For this table we took 6 crystals of space group C2/m and ran PBEsol calculations in VASP 6.6.1 to get their formation energies. The mean atomic mass column came from the formulas, not from the calculations.

| crystal | formation energy (eV/atom) | mean atomic mass (u) |
|---|---|---|
| Ge7C | 0.2733 | 65.1 |
| CrMo5N6 | −0.6264 | 51.3 |
| Ta3Nb4C7 | −0.6584 | 71.3 |
| TiMoN2 | −1.2028 | 43.0 |
| Sc6AlN7 | −1.9421 | 28.2 |
| HfMoO5 | −2.6648 | 50.6 |

As a tendency rather than a strict rule, the crystals with the higher formation energies also had the higher mean atomic masses. Ge7C and Ta3Nb4C7 were among the cases that broke the trend. With 0.2733 eV/atom, Ge7C had a formation energy that was higher than the −0.6584 eV/atom of Ta3Nb4C7, and still its mean atomic mass of 65.1 u was lower than the 71.3 u of Ta3Nb4C7.